# Maximum zone-centre phonon frequency without LO shift, estimated Vickers hardness and effective electron mass of crystals that contain antimony

For this exercise we computed the maximum zone-centre phonon frequency without LO shift, estimated Vickers hardness and effective electron mass of 10 crystals that contain antimony with PBE, using VASP 6.6.1, and collected the results in the following table.

\begin{tabular}{lrrr}
\hline
crystal & max. phonon at Γ, no LO shift (cm⁻¹) & estimated Vickers hardness (GPa) & electron mass (mₑ) \\
\hline
Al4InSb5 (R3m) & 315.07 & 4.1 & 0.054 \\
Al4Sb2AsP (R3m) & 407.75 & 5.1 & 0.150 \\
Al4SbAsP2 (P-42m) & 390.39 & 5.9 & 0.200 \\
AlSb (wurtzite) & 310.93 & 4.3 & 0.152 \\
Al4SbAs2P (P-42m) & 383.09 & 5.7 & 0.168 \\
AlGaSbAs (Cm) & 334.60 & 5.0 & 0.047 \\
Al3InSb4 (Pmm2) & 315.78 & 4.0 & 0.052 \\
Al4SbAs2P (R3m) & 422.55 & 5.7 & 0.339 \\
Al2InSb3 (P3m1) & 308.26 & 3.8 & 0.037 \\
Al2GaSb2As (Imm2) & 335.33 & 4.8 & 0.045 \\
\hline
\end{tabular}

As for the estimated Vickers hardness, the two ends of the range are marked by Al4SbAsP2 with 5.9 GPa and by Al2InSb3 with 3.8 GPa. Crystals with a higher maximum zone-centre phonon frequency without LO shift tend to have a higher estimated Vickers hardness as well.

Contrary to this tendency, Al3InSb4 has a higher maximum zone-centre phonon frequency without LO shift than AlSb (315.78 cm⁻¹ against 310.93 cm⁻¹), while its estimated Vickers hardness is lower (4.0 GPa against 4.3 GPa). If we split the table into the 6 crystals that contain arsenic and the remaining ones, the mean estimated Vickers hardness is 5.4 GPa for the first group and 4.0 GPa for the second.